**Crystals that contain aluminium and their mean nearest-neighbour distance, density and formation energy**

We used MACE 0.3.16 with MACE-MPA-0 to calculate the mean nearest-neighbour distance, density and formation energy of 8 crystals that contain aluminium. The table shows the values. The mean atomic mass follows directly from the formula and was not calculated.

\begin{tabular}{lrrrrr}
\hline
crystal & structure & mean atomic mass (u) & mean nearest-neighbour distance (Å) & density (g/cm³) & formation energy (eV/atom) \\
\hline
AlCoW & P3\_112 & 89.9 & 2.5868 & 11.2 & -0.05 \\
Al2GaBiO6 & R3 & 42.9 & 1.9556 & 6.7 & -2.32 \\
AlSbO3 & cubic perovskite & 39.3 & 2.0542 & 6.0 & -1.98 \\
Al3GaIn3As7 & R3m & 72.8 & 2.5343 & 4.7 & -0.33 \\
Al3B2Sb4As & Imm2 & 66.5 & 2.4281 & 4.7 & 0.14 \\
ScAl2InN4 & Pm & 33.7 & 1.9588 & 4.4 & -1.09 \\
Al4SbPN2 & Pm & 36.1 & 2.0769 & 3.7 & -0.69 \\
BeAl2O4 & P2\_1/m & 18.1 & 1.7192 & 2.8 & -3.07 \\
\hline
\end{tabular}

Where the mean atomic mass is higher, the density is usually higher too. An exception is Al3GaIn3As7. Its mean atomic mass is higher than that of Al2GaBiO6 (72.8 u against 42.9 u), but its density is lower: 4.7 g/cm³ against 6.7 g/cm³.

Density is the mean atomic mass divided by the volume per atom. For Al3GaIn3As7, the volume per atom of 25.96 Å³ is above the 10.55 Å³ of Al2GaBiO6. This more than offsets its heavier atoms, so Al3GaIn3As7 is the less dense crystal. The density is highest for AlCoW and lowest for BeAl2O4.